# Table of elastic constant C44, Poisson's ratio and transverse speed of sound for crystals of three elements

Using MACE 0.3.16 with MACE-MPA-0+D3(BJ), the elastic constant C44, Poisson's ratio and transverse speed of sound were computed for 10 crystals of three elements. The table below summarises the results.

```
crystal   structure  C44 (GPa)  Poisson's ratio  transverse speed of sound (km/s)
YAlS3           R32         38           0.3323                              3.14
InPO4      I4_1/amd         72           0.3277                              3.46
ScGaO3          R-3         78           0.3217                              3.91
ScInO3          R32         71           0.3158                              3.55
Ga5InAs6       P3m1         24           0.3080                              2.40
Mg4Zn3O7       R-3m         74           0.2758                              4.23
Si3Ge3N8         R3        105           0.2746                              5.05
Na4BrCl3     I4/mmm         12           0.2304                              2.47
Ca3SiO        Pm-3m         48           0.2201                              4.17
Sc4AlN5        R-3m        156           0.2075                              6.14
```

The table showed a tendency for the transverse speed of sound to be higher in crystals where the elastic constant C44 was higher. This tendency did not hold for InPO4 and Ca3SiO. Although InPO4 had the higher elastic constant C44 (72 GPa against 48 GPa), its transverse speed of sound of 3.46 km/s was lower than the 4.17 km/s of Ca3SiO. The elastic constant C44 ranged from 12 GPa for Na4BrCl3 to 156 GPa for Sc4AlN5. The 3 crystals that contain scandium had a mean elastic constant C44 of 102 GPa, compared with 53 GPa for the others.